For 11 crystals that contain zinc, the effective electron mass, mean nearest-neighbour distance and minimum direct gap were obtained from LDA calculations in SIESTA and are collected in the following table. Unlike the other columns, the mean atomic mass is determined by the composition alone and was not calculated.

| crystal | structure | electron mass (mₑ) | mean nearest-neighbour distance (Å) | mean atomic mass (u) | minimum direct gap (eV) |
|---|---|---|---|---|---|
| ZnBeS2 | P-6m2 | 0.27 | 2.180 | 35 | 1.8 |
| Mg2ZnCdO4 | P4/mmm | 0.22 | 2.174 | 36 | 2.5 |
| Na3LiZn2S4 | Imm2 | 0.22 | 2.441 | 33 | 1.6 |
| MgZnS2 | P3m1 | 0.19 | 2.346 | 38 | 2.6 |
| CdZnS2 | P-4m2 | 0.14 | 2.368 | 60 | 1.5 |
| CdZnS2 | R3m | 0.14 | 2.359 | 60 | 1.5 |
| Zn6Se5S | P3m1 | 0.12 | 2.380 | 68 | 1.6 |
| ZnHg2PbTe4 | R3m | 0.11 | 2.776 | 148 | 0.5 |
| Zn5Te4Se | R3m | 0.10 | 2.539 | 92 | 0.8 |
| Zn3Cd3Te5S | Cm | 0.08 | 2.578 | 100 | 0.7 |
| Zn5HgSe6 | Pm | 0.07 | 2.453 | 83 | 0.7 |

The effective electron mass ranges from 0.07 mₑ for Zn5HgSe6 to 0.27 mₑ for ZnBeS2. On the whole, crystals with a larger effective electron mass are found to have a lower mean atomic mass. An exception is found for ZnHg2PbTe4 and Zn5HgSe6. The effective electron mass of ZnHg2PbTe4 is larger (0.11 mₑ against 0.07 mₑ), yet its mean atomic mass is higher (148 u against 83 u). The mean effective electron mass amounts to 0.10 mₑ for the 3 crystals that contain selenium and to 0.17 mₑ for the others.